**Formation energy and mean nearest-neighbour distance of crystals of three elements**

The table below lists the formation energy and mean nearest-neighbour distance of 8 crystals of three elements. All values were calculated with r2SCAN+SOC in the unnamed plane-wave code.

| crystal | structure | formation energy (eV/atom) | mean nearest-neighbour distance (Å) |
|---|---|---|---|
| TiTaCu2 | P-6m2 | 0.2304 | 2.7443 |
| HfTaMo4 | Cmmm | -0.1454 | 2.7431 |
| TaWMo4 | Cmmm | -0.0990 | 2.7376 |
| ZnHgSe2 | P6_3mc | -0.5327 | 2.5072 |
| GaAuS2 | I-42d | -0.4541 | 2.3465 |
| ZrNbC2 | P-3m1 | -0.8782 | 2.2856 |
| Ta5V3N8 | Amm2 | -1.2398 | 2.1405 |
| Ti7TaC4 | R3m | -0.7740 | 2.1007 |

The formation energy ranges from -1.2398 eV/atom for Ta5V3N8 to 0.2304 eV/atom for TiTaCu2. In general, the mean nearest-neighbour distance rises with the formation energy, though not in every case. TaWMo4 and HfTaMo4 run against this tendency. TaWMo4 has the higher formation energy (-0.0990 eV/atom against -0.1454 eV/atom), yet its mean nearest-neighbour distance is smaller (2.7376 Å against 2.7431 Å).